Calculated band gaps of crystals of space group P4/nmm

The band gaps of 8 crystals of space group P4/nmm were calculated with r2SCAN, using GPAW, and are collected in the table. All structures were first relaxed using PBEsol. The mean atomic mass is not a calculated result. It follows from the formula.

| crystal | band gap (eV) | mean atomic mass (u) |
|---|---|---|
| NiAgPdSn | 0.0 | 97.9 |
| CoRu | 0.0 | 80.0 |
| NiCu | 0.0 | 61.1 |
| CsKInAgCl6 | 1.4 | 60.7 |
| RbLiSe | 3.1 | 57.1 |
| RbNaS | 3.0 | 46.8 |
| RbLiS | 3.6 | 41.5 |
| RbLiO | 1.5 | 36.1 |

On the whole, the band gap is smaller where the mean atomic mass is higher. Compare RbLiSe with RbLiO: the mean atomic mass is 57.1 u and 36.1 u respectively, so RbLiSe has the higher mean atomic mass, yet its band gap is larger (3.1 eV against 1.5 eV).